Band gap and mean nearest-neighbour distance, single layers

Listed below are 6 single layers. Their band gap and mean nearest-neighbour distance were calculated in GPAW with PBE.

```
crystal     band gap (eV)  mean nearest-neighbour distance (Å)
TiTeS                 0.0                                2.540
Sn2TeSe2S             0.0                                2.722
Mg2SnSe6S             1.7                                2.525
Ga4Se3S               1.9                                2.451
Ga6Te5Se              1.5                                2.573
AlGa3Se2S2            2.1                                2.415
```

Mostly, a crystal with a larger mean nearest-neighbour distance has a smaller band gap. An exception is Ga6Te5Se: its mean nearest-neighbour distance is larger than that of TiTeS (2.573 Å against 2.540 Å), yet its band gap is larger (1.5 eV against 0.0 eV). Of all entries, Sn2TeSe2S has the largest mean nearest-neighbour distance and AlGa3Se2S2 the smallest mean nearest-neighbour distance, with 2.722 Å and 2.415 Å.